Calculations with SevenNet-l3i5 in SevenNet gave the distance to the site's neighbours and change in volume per atom of the 14 point defects in crystals that contain arsenic listed here.

| crystal | crystal structure | defect | mean distance to neighbours (Å) | change in volume (%) |
|---|---|---|---|---|
| GaIn3Sb2As2 | Pm | 12.5% Sn | 2.943 | 0.19 |
| In5AsP4 | R3m | 8.33% Sn | 2.765 | 2.31 |
| MgVAs2 | P6_3/mmc | Au-doped, cell of 32 atoms | 2.689 | 3.29 |
| GaAs | zinc blende | 3.7% Sb | 2.668 | 1.11 |
| In2BAs2P | I-4m2 | Ge-doped, cell of 30 atoms | 2.658 | 2.88 |
| Al2In2AsP3 | R3m | Cd-doped, cell of 32 atoms | 2.608 | 1.27 |
| Ga3Sb2As | Imm2 | Zn-doped, cell of 30 atoms | 2.588 | -0.22 |
| Al3Ga3As4P2 | P3m1 | 8.33% Mg | 2.535 | 0.66 |
| Ga5InAs6 | Pmm2 | Al-doped, cell of 24 atoms | 2.500 | 0.05 |
| In5As2P3 | I-4m2 | 20% Si | 2.415 | -5.42 |
| GaIn3AsN3 | Cm | C-doped, +1% biaxial strain in the (11-20) plane, cell of 32 atoms | 2.138 | -0.67 |
| BAs | zinc blende | P-doped, cell of 54 atoms | 2.014 | -0.59 |
| PbAs2O6 | P-31m | Ti-doped, cell of 27 atoms | 1.978 | -1.26 |
| CaAs2O6 | P-31m | Ge-doped, cell of 27 atoms | 1.917 | 0.51 |

The crystals with the larger change in volume per atom generally also had the larger distance to the site's neighbours. An exception was Ge-doped In2BAs2P: its change in volume per atom of 2.88 % was larger than the 0.19 % of GaIn3Sb2As2 with 12.5% Sn, yet its distance to the site's neighbours, 2.658 Å, was smaller than that of GaIn3Sb2As2 with 12.5% Sn, 2.943 Å. Ge-doped CaAs2O6 and In5As2P3 with 20% Si likewise did not follow the tendency: with 0.51 % against -5.42 %, Ge-doped CaAs2O6 had the larger change in volume per atom, while its distance to the site's neighbours was smaller, at 1.917 Å against 2.415 Å for In5As2P3 with 20% Si. The largest change in volume per atom was calculated for Au-doped MgVAs2, at 3.29 %, and the smallest change in volume per atom for In5As2P3 with 20% Si, at -5.42 %.